**Crystals of space group Ama2: calculated formation energy, effective hole mass and band gap**

In the table below are the formation energy, effective hole mass and band gap of 12 crystals of space group Ama2. These values were not taken from elsewhere but calculated by us with PBEsol in GPAW. The mean atomic mass depends only on the formula, so it is not an outcome of the calculations.

| crystal | formation energy (eV/atom) | hole mass (mₑ) | band gap (eV) | mean atomic mass (u) |
|---|---|---|---|---|
| Ag2GePbO4 | −0.907 | 2.54 | 1.26 | 69.95 |
| Lu2ScTaO7 | −3.392 | 1.67 | 3.30 | 62.53 |
| La2YNbO7 | −3.398 | 1.61 | 2.95 | 51.97 |
| CsAg2Br2Cl | −0.941 | 1.29 | 2.14 | 90.65 |
| Mg2SiSnN4 | −0.747 | 1.14 | 0.83 | 31.43 |
| ZnIn2S4 | −0.642 | 0.53 | 1.25 | 60.47 |
| Ga2CdS4 | −0.659 | 0.49 | 0.92 | 54.30 |
| GaInCdS4 | −0.639 | 0.47 | 1.18 | 60.74 |
| In2CdS4 | −0.589 | 0.44 | 0.95 | 67.18 |
| Ga2HgS4 | −0.540 | 0.39 | 0.58 | 66.90 |
| ZnIn2Se4 | −0.554 | 0.25 | 0.72 | 87.27 |
| Zn2AlCuTe4 | −0.337 | 0.21 | 0.65 | 91.46 |

Among these crystals, Ag2GePbO4 has the largest effective hole mass, at 2.54 mₑ, while Zn2AlCuTe4 has the smallest, at 0.21 mₑ. As the formation energy becomes higher, the effective hole mass generally becomes smaller, though a few crystals may depart from this pattern.

This tendency does not hold everywhere. Ag2GePbO4 has a higher formation energy than La2YNbO7 (−0.907 eV/atom against −3.398 eV/atom), yet its effective hole mass of 2.54 mₑ is larger than the 1.61 mₑ of La2YNbO7. For the rest of the table the mean effective hole mass is 0.58 mₑ, whereas for the 3 crystals that contain oxygen it is 1.94 mₑ. Band gaps calculated with PBEsol are usually smaller than measured ones.